**Crystals of three elements: computed minimum direct gaps**

For 14 crystals of three elements, the minimum direct gaps were calculated with DD-r2SCANH using VASP, and the results are collected in the following table. Relaxed structures were taken from a prior step with HSE06. As for the mean atomic mass, it follows from the formula rather than from the calculations.

```
crystal          structure  mean atomic mass (u)  minimum direct gap (eV)
YTaO4                 P2/c                    56                    7.070
CaSiO3    cubic perovskite                    23                    8.424
Li9BiSb2              Immm                    43                    1.575
Mg3PN                Pm-3m                    24                    2.749
LiGaO2                R-3m                    27                    5.905
Mg3SbN               Pm-3m                    42                    1.647
BaMoO4              I4_1/a                    50                    7.042
KCdF3     cubic perovskite                    42                   10.035
CdGeP2               I-42d                    62                    1.632
BiVO4             I4_1/amd                    54                    4.238
AlAgS2                R-3m                    50                    3.488
B2AsP                P-4m2                    32                    1.556
Ge2Bi2O7             Fd-3m                    61                    4.902
AlWO4                 C2/m                    46                    2.765
```

The minimum direct gap spans from 1.556 eV for B2AsP up to 10.035 eV for KCdF3. Here, mean atomic mass and minimum direct gap vary without any clear connection between them. Taken on their own, the 3 crystals that contain phosphorus give a mean minimum direct gap of 1.979 eV, against 5.190 eV for the rest.